# Films that contain copper: band gap, electron affinity and ionisation energy

I calculated the band gap, electron affinity and ionisation energy of 14 films that contain copper with HSE06, using VASP 6.6.1, and the values are collected in the table below. All structures had been relaxed with PBE first, and I used them as they were.

| crystal | crystal structure | film | band gap (eV) | electron affinity (eV) | ionisation energy (eV) |
|---|---|---|---|---|---|
| CuSbSe2(010) | Pnma | 10.1 Å | 1.163 | 4.44 | 5.607 |
| InCuSeS(11-20) | R3m | 8.0 Å | 1.221 | 4.22 | 5.446 |
| CuSbS2(100) | Pnma | 9.2 Å | 1.031 | 4.17 | 5.205 |
| CuInS2(110) | I-42d | 7.9 Å | 1.671 | 4.16 | 5.827 |
| Cu2HgI4(101) | I-42m | 11.1 Å | 2.047 | 4.14 | 6.187 |
| Cu3AuSO(11-20) | R3m | 9.8 Å | 1.936 | 4.09 | 6.029 |
| Cu3AgO2(0001) | R-3m | 6.1 Å | 2.200 | 4.06 | 6.263 |
| AlCuS2(110) | I-42d | 9.4 Å | 2.579 | 3.85 | 6.434 |
| LaCuO2(10-10) | R-3m | 6.7 Å | 1.310 | 3.80 | 5.107 |
| NbCuO3(100) | C2/m | 10.2 Å | 2.555 | 3.74 | 6.300 |
| CuAgCl2(11-20) | P3m1 | 7.9 Å | 2.909 | 3.70 | 6.606 |
| GaCuO2(11-20) | P6_3/mmc | 7.6 Å | 2.017 | 3.69 | 5.702 |
| Na2InCuP2(001) | P-4m2 | 7.1 Å | 0.815 | 1.70 | 2.519 |
| LaCuSO(11-20) | P-6m2 | 8.0 Å | 2.803 | 1.41 | 4.217 |

Where the band gap is larger, the ionisation energy is mostly higher as well. An exception I noticed is LaCuSO(11-20): its band gap of 2.803 eV is above the 1.671 eV of CuInS2(110), but its ionisation energy, 4.217 eV, is lower than the 5.827 eV I get for CuInS2(110). The band gap ranges from 0.815 eV for Na2InCuP2(001) up to 2.909 eV for CuAgCl2(11-20). Among the 3 crystals that contain indium, the mean band gap is 1.236 eV, compared with 2.050 eV for the remaining ones.